Listed below are 11 crystals with the fluorite structure with their density and lattice parameter a, as obtained from r2SCAN+rVV10 calculations in the unnamed plane-wave code. The mean atomic mass is not a calculated result. It follows from the chemical formula.

\begin{tabular}{lrrr}
\hline
crystal & density (g/cm³) & a (Å) & mean atomic mass (u) \\
\hline
CaCl2 & 2.491 & 6.66 & 36.99 \\
CuSn2 & 7.650 & 6.40 & 100.32 \\
NiW2 & 15.115 & 5.72 & 142.12 \\
CaF2 & 3.262 & 5.42 & 26.02 \\
CaH2 & 1.778 & 5.40 & 14.03 \\
NiCu2 & 7.907 & 5.38 & 61.93 \\
NiSi2 & 4.915 & 5.37 & 38.29 \\
CoSi2 & 5.115 & 5.31 & 38.37 \\
ZrO2 & 6.248 & 5.08 & 41.07 \\
NiO2 & 6.006 & 4.65 & 30.23 \\
CO2 & 3.320 & 4.45 & 14.67 \\
\hline
\end{tabular}

Across the table, the density ranges from 1.778 g/cm³ for CaH2 to 15.115 g/cm³ for NiW2. The table shows a tendency for the mean atomic mass to be higher in crystals whose density is higher. The tendency does not hold in every case. Compare NiO2 and NiSi2: the former has the higher density (6.006 g/cm³ against 4.915 g/cm³), but its mean atomic mass is lower (30.23 u against 38.29 u). The lower density of NiSi2, despite its heavier atoms, follows from the space they occupy. The volume per atom is 12.94 Å³, compared with 8.36 Å³ for NiO2. Likewise, CO2 has a higher density than CaCl2 (3.320 g/cm³ and 2.491 g/cm³), but a lower mean atomic mass (14.67 u and 36.99 u). That CaCl2 is less dense than CO2 despite heavier atoms is due to the volume per atom, which is 24.65 Å³ in CaCl2 and 7.34 Å³ in CO2. Among the 3 crystals that contain calcium, the density averages 2.510 g/cm³. The other crystals average 7.035 g/cm³.